### A table of computed defect formation energy, maximum shift of a host atom and outward shift of the neighbours for point defects in crystals that contain indium

We calculated the defect formation energy, maximum shift of a host atom and outward shift of the neighbours of 9 point defects in crystals that contain indium with MACE-MPA-0. The runs were done in MACE 0.3.16. The table below collects the results.

\begin{tabular}{lrrrrr}
\hline
crystal & crystal structure & defect & defect formation energy (eV) & max. shift of a host atom (Å) & mean outward shift of neighbours (Å) \\
\hline
ScInN2 & Pmm2 & In-on-Sc antisite (site 3 of 3), cell of 24 atoms & 4.480 & 0.06 & 0.037 \\
In4SbAs2P & Pmm2 & In vacancy (next to 2 As and 2 P), cell of 31 atoms & 2.153 & 0.32 & -0.180 \\
ScInTe2 & R3m & In vacancy, cell of 27 atoms & 0.090 & 0.09 & 0.004 \\
Ga2InCuO4 & P-6m2 & In-on-Cu antisite, cell of 32 atoms & 0.935 & 0.17 & 0.168 \\
Hf2InC & P6\_3/mmc & C vacancy, cell of 31 atoms & 3.225 & 0.04 & 0.037 \\
InBiSe3 & – & Se vacancy (next to 2 Bi and 1 In), sheet, cell of 19 atoms & 1.436 & 0.29 & 0.020 \\
AlGaIn2O6 & Cm & O vacancy (site 4 of 6), cell of 29 atoms & 4.929 & 0.36 & -0.355 \\
Ga3InAs2P2 & Pmm2 & Ga vacancy (next to 2 As and 2 P), +1\% biaxial strain in the (001) plane, cell of 31 atoms & 2.596 & 0.28 & -0.176 \\
GaIn5Sb3As3 & Pm & As-on-Sb antisite (site 1 of 3), cell of 24 atoms & -0.244 & 0.14 & -0.113 \\
\hline
\end{tabular}

Among these crystals, the outward shift of the neighbours is largest for the In-on-Cu antisite in Ga2InCuO4 (0.168 Å). It is smallest for the O vacancy in AlGaIn2O6 (−0.355 Å). We observe an inverse trend between the outward shift of the neighbours and the maximum shift of a host atom. Exceptions may occur. The In-on-Cu antisite in Ga2InCuO4 and the In vacancy in ScInTe2 form an exception. The In-on-Cu antisite in Ga2InCuO4 leads in outward shift of the neighbours, with 0.168 Å against 0.004 Å. Its maximum shift of a host atom is larger nonetheless, with 0.17 Å against 0.09 Å. For the 3 crystals that contain arsenic, the outward shift of the neighbours averages −0.156 Å. For the others, it averages −0.015 Å.